In this experiment the maximum shift of a host atom and outward shift of the neighbours of 8 point defects in crystals that contain indium were computed with PET-OMAD-S, and UPET 0.3.1 was used for all runs. The table collects the results.

| crystal | crystal structure | defect | max. shift of a host atom (Å) | mean outward shift of neighbours (Å) |
|---|---|---|---|---|
| In4Sb3P | P-4m2 | Sb-on-In antisite (next to 2 P and 2 Sb), cell of 32 atoms | 0.089 | 0.064 |
| Li3GaIn | R3m | In-on-Ga antisite, cell of 35 atoms | 0.105 | 0.041 |
| Y2Sc2InN5 | C2/m | N vacancy (next to 2 In, 1 Sc and 3 Y), cell of 29 atoms | 0.107 | 0.028 |
| YInN2 | P4/mmm | Y vacancy, cell of 31 atoms | 0.128 | 0.107 |
| In3Au2Sn | R3m | Au-on-In antisite (site 1 of 3), cell of 24 atoms | 0.139 | 0.064 |
| Sc2In | P6_3/mmc | Sc vacancy (14-fold site), cell of 35 atoms | 0.312 | -0.029 |
| In7As2P5 | C2 | In vacancy (site 2 of 4), cell of 27 atoms | 0.598 | -0.393 |
| GaIn2Sb3 | P3m1 | Sb vacancy (next to 3 Ga and 1 In), cell of 23 atoms | 1.069 | -0.117 |

No crystal here exceeds the Sb vacancy in GaIn2Sb3 in maximum shift of a host atom, which reaches 1.069 Å, and none falls below the Sb-on-In antisite in In4Sb3P, which comes to 0.089 Å. Crystals with a larger maximum shift of a host atom tend to have a smaller outward shift of the neighbours. The tendency does not hold for the Y vacancy in YInN2 compared with the In-on-Ga antisite in Li3GaIn. With 0.128 Å its maximum shift of a host atom is larger than the 0.105 Å of the In-on-Ga antisite in Li3GaIn, while its outward shift of the neighbours of 0.107 Å is larger than 0.041 Å.